Minimum direct gaps for a set of crystals of space group P2

The values of minimum direct gaps in this table are calculated, not measured. They come from PBEsol runs in VASP 6.6.1 for 7 crystals of space group P2. The column of mean atomic mass comes from the formula, not from the calculations.

| crystal | minimum direct gap (eV) | mean atomic mass (u) |
|---|---|---|
| Hf3SnO8 | 3.8 | 65 |
| TiSi3Sn2O12 | 3.4 | 31 |
| SiGe3O8 | 2.6 | 31 |
| HfGe3O8 | 2.7 | 44 |
| HfTi3O8 | 2.7 | 38 |
| Zr2HfTiO8 | 3.0 | 45 |
| SiGeO4 | 4.3 | 27 |

Of all entries, SiGeO4 shows the largest minimum direct gap (4.3 eV). The smallest minimum direct gap belongs to SiGe3O8 (2.6 eV). The mean atomic mass and the minimum direct gap show no clear relation in this table.